For 10 crystals of space group R-3m that contain chlorine, the band gaps were computed with PBE in Elk, and the results appear in the table. The mean atomic mass in the table was not a result of the calculations. It followed directly from the chemical formula.

| crystal | mean atomic mass (u) | band gap (eV) |
|---|---|---|
| Li2BrCl | 32.3 | 5.01 |
| Pb2NCl | 116.0 | 0.00 |
| NaLiCl2 | 25.2 | 5.44 |
| BaCaCl2F2 | 47.7 | 3.28 |
| KNaCl2 | 33.2 | 4.95 |
| Sn2NCl | 71.7 | 0.00 |
| K2BrCl | 48.4 | 4.50 |
| Cs2ClF | 80.1 | 4.95 |
| BaCdCl2F2 | 59.8 | 2.66 |
| NaAgCl2 | 50.4 | 2.48 |

The band gap hardly separated Li2BrCl from Cs2ClF (5.01 eV against 4.95 eV). The mean atomic mass did, at 32.3 u against 80.1 u. The band gap and the mean atomic mass tended to move in opposite directions in this table. Not every pair followed this tendency. Cs2ClF had the larger band gap (4.95 eV against 2.48 eV for NaAgCl2), yet its mean atomic mass was higher: 80.1 u against 50.4 u.